### Calculated mean nearest-neighbour distance and surface energy for films that contain germanium

The table below lists the mean nearest-neighbour distance and surface energy of 10 films that contain germanium, calculated with PET-OMat-S in UPET.

| crystal | crystal structure | film | mean nearest-neighbour distance (Å) | surface energy (J/m²) |
|---|---|---|---|---|
| HfTiSi2Ge2(110) | F222 | 10.7 Å | 2.59 | 1.7 |
| MgGeN2(010) | Pna2_1 | 6.6 Å | 1.87 | 1.6 |
| TiNbSi2Ge2(100) | C2 | 8.6 Å | 2.56 | 1.6 |
| Ge2N2O(010) | Cmc2_1 | 11.6 Å | 1.79 | 1.5 |
| Si6GeC(11-20) | R3m | 9.2 Å | 2.18 | 1.2 |
| LaNi2Ge2(100) | I4/mmm | 8.3 Å | 2.48 | 1.1 |
| GeO2(110) | rutile | 12.5 Å | 1.87 | 0.8 |
| Mg4SiGe(11-20) | R-3m | 4.5 Å | 2.68 | 0.7 |
| BaGeF6(11-20) | R-3m | 7.5 Å | 1.95 | 0.2 |
| Ge2Sn2Te3Se(010) | Cm | 4.3 Å | 2.78 | 0.2 |

For these crystals, knowing the mean nearest-neighbour distance tells us little about the surface energy, since the two are not clearly related here.